Calculated change in volume per atom and distance to the site's neighbours of point defects in crystals that contain molybdenum

The table below holds the change in volume per atom and distance to the site's neighbours for 8 point defects in crystals that contain molybdenum. All values are computed with PBE+D3(BJ) in the unnamed plane-wave code.

| crystal | crystal structure | defect | change in volume (%) | mean distance to neighbours (Å) |
|---|---|---|---|---|
| NbMoSe2S2 | P-6m2 | 5.56% Bi | 1.0 | 2.8531 |
| TaMoSe4 | P-6m2 | I-doped, cell of 24 atoms | 0.5 | 2.7372 |
| MoSeS | P6_3mc | Bi-doped, cell of 24 atoms | 4.9 | 2.6978 |
| NbMoSeS3 | P3m1 | Br-doped, cell of 24 atoms | 0.4 | 2.6066 |
| WMoS4 | P-6m2 | 25% Sb, +2.25% biaxial strain in the (0001) plane | −0.4 | 2.5265 |
| NbMo3S8 | Pmm2 | 6.25% P | −0.8 | 2.4217 |
| W3MoS8 | Pmm2 | P-doped, cell of 24 atoms | −1.0 | 2.4127 |
| WMoS2O2 | P-6m2 | In-doped, −1% biaxial strain in the (0001) plane, cell of 24 atoms | −0.9 | 2.1949 |

As a rule, the change in volume per atom is larger where the distance to the site's neighbours is larger, though not in every case. Against this tendency, the change in volume per atom of NbMoSe2S2 with 5.56% Bi (1.0 %) is smaller than that of Bi-doped MoSeS (4.9 %), although NbMoSe2S2 with 5.56% Bi has a larger distance to the site's neighbours (2.8531 Å against 2.6978 Å).